What follows are the calculated minimum direct gap, electron affinity and ionisation energy of 6 films with (001) faces. The method was WC, and the program was PySCF 2.15.1. The crystal structures were relaxed beforehand with PBEsol.

| crystal | crystal structure | film | minimum direct gap (eV) | electron affinity (eV) | ionisation energy (eV) |
|---|---|---|---|---|---|
| KH(001) | – | 11 Å, K at the surface | 3.309 | 0.7 | 4.01 |
| BaSe(001) | rock salt | 13.1 Å | 1.867 | 2.4 | 4.29 |
| Rh4SbAs3Te4(001) | – | 12 Å, Sb at the surface | 0.285 | 4.7 | 4.86 |
| SnTe(001) | rock salt | 15.7 Å | 0.238 | 3.9 | 4.18 |
| CsKH2(001) | – | 11 Å, Cs at the surface | 2.152 | 0.4 | 1.86 |
| PbTe(001) | rock salt | 19.3 Å | 0.810 | 3.8 | 4.57 |

The ionisation energy is highest for Rh4SbAs3Te4(001) (4.86 eV) and lowest for CsKH2(001) (1.86 eV). In most cases, the crystals with the larger electron affinity also show the higher ionisation energy. SnTe(001) and BaSe(001) go against this tendency. SnTe(001) has the larger electron affinity, 3.9 eV against 2.4 eV. Yet its ionisation energy is lower, 4.18 eV against 4.29 eV. The mean ionisation energy comes to 4.54 eV for the 3 crystals that contain tellurium. It comes to 3.39 eV for all the others.